For 8 crystals with the Heusler structure I calculated the maximum zone-centre phonon frequency without LO shift, minimum optical phonon frequency and lattice parameter a with CHGNet 0.3.0, using the chgnet package, and collected the results in the table below. The mean atomic mass column needs no calculation at all, since the formula fixes it.

```
crystal  max. phonon at Γ, no LO shift (cm⁻¹)  min. optical phonon at Γ (cm⁻¹)  mean atomic mass (u)  a (Å)
ScInAg2                                 143.4                             72.3                  93.9   6.80
MgInAg2                                 135.6                             51.0                  88.7   6.77
Ca2AuAs                                 141.0                             37.4                  88.0   7.30
MnNi2Sn                                 136.9                            101.6                  72.8   6.04
MnInNi2                                 138.2                             95.6                  71.8   6.05
MnAlRu2                                 188.3                            -49.7                  71.0   5.98
MnNi2Ge                                  96.2                             15.0                  61.2   5.79
MnAlNi2                                 219.4                            122.4                  49.8   5.78
```

Lattice parameter a and mean atomic mass broadly move in the same direction in this set: a larger lattice parameter a tends to come with a higher mean atomic mass. Ca2AuAs and ScInAg2 go against the trend. The lattice parameter a is larger for Ca2AuAs (7.30 Å versus 6.80 Å), but the mean atomic mass of Ca2AuAs (88.0 u) is lower than that of ScInAg2 (93.9 u). A quick word on the table: negative phonon frequencies are really imaginary frequencies, written with a minus sign by convention. Any such mode means that the structure isn't stable in this form.